Crystals of space group P312: lattice parameter c, birefringence and transverse speed of sound

For 9 crystals of space group P312, we collect here the lattice parameter c, birefringence and transverse speed of sound as obtained from PBEsol calculations carried out in VASP. Whether all of these crystals can be prepared is not something these calculations can show, and a number of them exist only on paper.

| crystal | c (Å) | birefringence, extraordinary less ordinary index | transverse speed of sound (km/s) |
|---|---|---|---|
| GaBiSO6 | 4.90 | 0.06 | 3.3 |
| GaBiTeO6 | 4.99 | 0.01 | 3.0 |
| LiZnAlF6 | 4.41 | 0.00 | 3.5 |
| LiMgAlF6 | 4.39 | -0.01 | 4.1 |
| BaTaSbO6 | 5.69 | -0.25 | 2.5 |
| CdMoSiO6 | 4.79 | -0.28 | 3.1 |
| BaBiAsO6 | 5.73 | -0.33 | 2.5 |
| CaBiAsO6 | 5.02 | -0.36 | 2.9 |
| SrPtTeO6 | 5.37 | -0.44 | 2.6 |

A higher transverse speed of sound generally goes along with a smaller lattice parameter c in this set. An example of an exception is provided by GaBiSO6 and CdMoSiO6. The transverse speed of sound is higher for GaBiSO6 (3.3 km/s) than for CdMoSiO6 (3.1 km/s), but the lattice parameter c is larger for GaBiSO6, at 4.90 Å against 4.79 Å.